Using VASP at the r2SCAN level, we calculated the density and volume per atom of 10 crystals that contain thorium. The results are tabulated below.

```
crystal        structure  density (g/cm³)  volume per atom (Å³)
ThNi2B2C          I4/mmm            9.260                  11.4
ThLaW2B8            Amm2            9.952                  11.5
ThYN2             P4/mmm            8.992                  16.1
ThOs2Si2          I4/mmm           12.732                  17.4
ThRu2        cubic Laves           12.930                  18.6
Th3Al2GaRh3         Amm2           10.183                  20.4
ThSi2             I4/mmm            7.771                  20.5
ThGeSe            I4/mmm            8.763                  24.2
ThPb                R-3m           12.000                  30.4
Th3Pb2            P4/mbm           11.614                  31.8
```

The volume per atom does not appear to follow the density in any consistent way here. Dividing the mean atomic mass by the volume per atom gives the density. The factor 1.6605 converts from u per Å³ to g/cm³. In terms of volume per atom, the extremes are Th3Pb2 (31.8 Å³) and ThNi2B2C (11.4 Å³).